**Table of maximum shift of a host atom, outward shift of the neighbours and defect formation energy for point defects in crystals that contain silicon**

For 9 point defects in crystals that contain silicon, maximum shift of a host atom, outward shift of the neighbours and defect formation energy were calculated with MACE-MPA-0 in MACE 0.3.16 and are given in the table.

\begin{tabular}{lrrrrr}
\hline
crystal & crystal structure & defect & max. shift of a host atom (Å) & mean outward shift of neighbours (Å) & defect formation energy (eV) \\
\hline
Si2Ge & I-4m2 & Ge-on-Si antisite (next to 4 Si), cell of 30 atoms & 0.0 & 0.033 & 0.0 \\
Hf3TaSi8 & C222 & Ta-on-Hf antisite (next to 4 Hf and 10 Si), cell of 24 atoms & 0.0 & -0.018 & 0.1 \\
SiGe & Pm & Si-on-Ge antisite (site 1 of 4), cell of 32 atoms & 0.0 & -0.034 & -0.1 \\
TaSiC2 & P3m1 & C vacancy (next to 4 Ta), cell of 31 atoms & 0.2 & -0.144 & 0.7 \\
Li4Au2SiSn & R3m & Au vacancy (11-fold site), cell of 31 atoms & 0.2 & -0.065 & 1.5 \\
Si4Ge3Sn & Pmm2 & Sn vacancy, cell of 31 atoms & 0.6 & -0.389 & 2.1 \\
SiGe2SnO8 & P1 & O vacancy (site 7 of 8), cell of 35 atoms & 0.7 & -0.110 & 3.9 \\
SiGeSn2O8 & Cmmm & O vacancy (next to 1 Ge, 1 Si and 1 Sn), cell of 23 atoms & 0.9 & -0.194 & 3.6 \\
SiPbC2 & P3m1 & Pb vacancy (site 1 of 2), cell of 31 atoms & 2.9 & -1.496 & -5.5 \\
\hline
\end{tabular}

In most pairs of crystals, the one with the larger outward shift of the neighbours had the smaller maximum shift of a host atom. The comparison of the O vacancy in SiGe2SnO8 with the C vacancy in TaSiC2 ran the other way. With -0.110 Å against -0.144 Å, the O vacancy in SiGe2SnO8 had the larger outward shift of the neighbours, yet its maximum shift of a host atom of 0.7 Å was larger than the 0.2 Å of the C vacancy in TaSiC2. The defects are neutral, and their energies are for atoms exchanged with the pure elements.